Calculated values of change in volume per atom, gap between filled and empty levels and distance to the site's neighbours for tellurium-doped crystals

We calculated the change in volume per atom, gap between filled and empty levels and distance to the site's neighbours of 14 tellurium-doped crystals with r2SCAN+D3(BJ), using the unnamed code, and collect the results in the table below.

```json
[
  {"crystal": "ZnS", "crystal structure": "R3m", "defect": "Te-doped, cell of 30 atoms", "change in volume (%)": 2.7, "gap between filled and empty levels (eV)": 2.405, "mean distance to neighbours (Å)": 2.5589},
  {"crystal": "Ga8Se5S3", "crystal structure": "P3m1", "defect": "Te-doped, cell of 48 atoms", "change in volume (%)": 1.8, "gap between filled and empty levels (eV)": 1.430, "mean distance to neighbours (Å)": 2.6279},
  {"crystal": "GaSe", "crystal structure": "P6_3/mmc", "defect": "Te-doped, cell of 32 atoms", "change in volume (%)": 1.7, "gap between filled and empty levels (eV)": 1.415, "mean distance to neighbours (Å)": 2.6094},
  {"crystal": "SiS2", "crystal structure": "CdI2 type", "defect": "Te-doped, cell of 72 atoms", "change in volume (%)": 1.6, "gap between filled and empty levels (eV)": 1.314, "mean distance to neighbours (Å)": 2.5991},
  {"crystal": "W2Se3S", "crystal structure": "P3m1", "defect": "Te-doped, cell of 24 atoms", "change in volume (%)": 1.7, "gap between filled and empty levels (eV)": 0.958, "mean distance to neighbours (Å)": 2.7027},
  {"crystal": "MoSe2", "crystal structure": "P6_3/mmc", "defect": "Te-doped, cell of 24 atoms", "change in volume (%)": 1.8, "gap between filled and empty levels (eV)": 0.956, "mean distance to neighbours (Å)": 2.6961},
  {"crystal": "Sb2AsS2", "crystal structure": "C2/m", "defect": "Te-doped, cell of 30 atoms", "change in volume (%)": 2.5, "gap between filled and empty levels (eV)": 0.259, "mean distance to neighbours (Å)": 2.7704},
  {"crystal": "BiI", "crystal structure": "P-1", "defect": "Te-doped, cell of 32 atoms", "change in volume (%)": -1.1, "gap between filled and empty levels (eV)": 0.016, "mean distance to neighbours (Å)": 2.9838},
  {"crystal": "Al2In2Sb3As", "crystal structure": "Pm", "defect": "Te-doped, cell of 32 atoms", "change in volume (%)": 2.4, "gap between filled and empty levels (eV)": 0.000, "mean distance to neighbours (Å)": 2.8373},
  {"crystal": "In5Sb2P3", "crystal structure": "Imm2", "defect": "Te-doped, cell of 30 atoms", "change in volume (%)": 3.5, "gap between filled and empty levels (eV)": 0.000, "mean distance to neighbours (Å)": 2.9032},
  {"crystal": "K3I2Cl", "crystal structure": "P-3m1", "defect": "Te-doped, cell of 24 atoms", "change in volume (%)": 0.1, "gap between filled and empty levels (eV)": 0.000, "mean distance to neighbours (Å)": 3.5026},
  {"crystal": "GaAs", "crystal structure": "zinc blende", "defect": "Te-doped, cell of 54 atoms", "change in volume (%)": 2.2, "gap between filled and empty levels (eV)": 0.000, "mean distance to neighbours (Å)": 2.7560},
  {"crystal": "In2S3", "crystal structure": "R-3c", "defect": "Te-doped, cell of 40 atoms", "change in volume (%)": 1.6, "gap between filled and empty levels (eV)": 0.000, "mean distance to neighbours (Å)": 2.6784},
  {"crystal": "ZnSnP2", "crystal structure": "P-4m2", "defect": "Te-doped, cell of 32 atoms", "change in volume (%)": 3.1, "gap between filled and empty levels (eV)": 0.000, "mean distance to neighbours (Å)": 2.7524}
]
```

Values of the distance to the site's neighbours span the interval between 2.5589 Å, found for Te-doped ZnS, and 3.5026 Å, found for Te-doped K3I2Cl. A larger distance to the site's neighbours is, for most of the crystals, accompanied by a smaller gap between filled and empty levels. Comparing Te-doped Sb2AsS2 and Te-doped In2S3 shows a deviation from this behaviour, since Te-doped Sb2AsS2 combines a larger distance to the site's neighbours (2.7704 Å against 2.6784 Å) with a gap between filled and empty levels that is larger (0.259 eV against 0.000 eV).